**Computed substitution energy, distance to the site's neighbours and change in volume per atom for point defects in crystals that contain iridium**

Each row is one of 8 point defects in crystals that contain iridium, and the columns give its substitution energy, distance to the site's neighbours and change in volume per atom as calculated with PET-OMAD-S using UPET.

\begin{tabular}{lrrrrr}
\hline
crystal & crystal structure & defect & substitution energy (eV) & mean distance to neighbours (Å) & change in volume (\%) \\
\hline
TiIrO4 & Cmmm & Al-doped, cell of 24 atoms & -5.694 & 1.92 & -2.07 \\
ScIr2 & cubic Laves & Zr-doped, cell of 24 atoms & 0.071 & 3.07 & 0.10 \\
HfIr3 & Cu3Au type & Pt-doped, cell of 32 atoms & -0.468 & 2.78 & 0.12 \\
IrRu & R-3m & Pt-doped, cell of 32 atoms & -0.029 & 2.71 & 0.33 \\
Al3Cu2Ir & Cmmm & Ge-doped, cell of 24 atoms & 1.306 & 2.77 & 0.65 \\
LiBeCuIr & F-43m & Ag-doped, cell of 32 atoms & 0.377 & 2.44 & 1.52 \\
AlIr & CsCl type & Sn-doped, cell of 32 atoms & 2.579 & 2.65 & 1.89 \\
Ir2P & antifluorite & Te-doped, cell of 24 atoms & 3.556 & 2.55 & 3.64 \\
\hline
\end{tabular}

As a rule, the larger the change in volume per atom, the higher the substitution energy, though not without exceptions. Zr-doped ScIr2 and Pt-doped HfIr3 break the rule: Pt-doped HfIr3 has a larger change in volume per atom (0.12 % against 0.10 %) and still a lower substitution energy (−0.468 eV against 0.071 eV).